The lattice parameter a, elastic constant C44 and density of 10 crystals with the rock-salt structure are listed below. They were computed with the unnamed code, using r2SCAN+SOC.

| crystal | a (Å) | C44 (GPa) | density (g/cm³) |
|---|---|---|---|
| HfN | 4.523 | 125.4 | 13.81 |
| InN | 4.655 | 135.0 | 8.49 |
| NbN | 4.411 | 74.3 | 8.27 |
| NbC | 4.482 | 175.8 | 7.74 |
| InSb | 6.093 | 12.7 | 6.95 |
| InAs | 5.681 | 22.9 | 6.87 |
| SnTe | 6.369 | 17.9 | 6.33 |
| SnSe | 6.013 | 19.8 | 6.04 |
| InP | 5.492 | 34.5 | 5.85 |
| SnS | 5.804 | 21.0 | 5.12 |

At the top of the range in elastic constant C44 stands NbC, with 175.8 GPa. At the bottom stands InSb, with 12.7 GPa. The table shows an inverse link. A larger lattice parameter a mostly comes with a lower elastic constant C44. Compare InN with NbN. The lattice parameter a is larger for InN (4.655 Å) than for NbN (4.411 Å). Still, the elastic constant C44 of InN is higher, at 135.0 GPa against 74.3 GPa.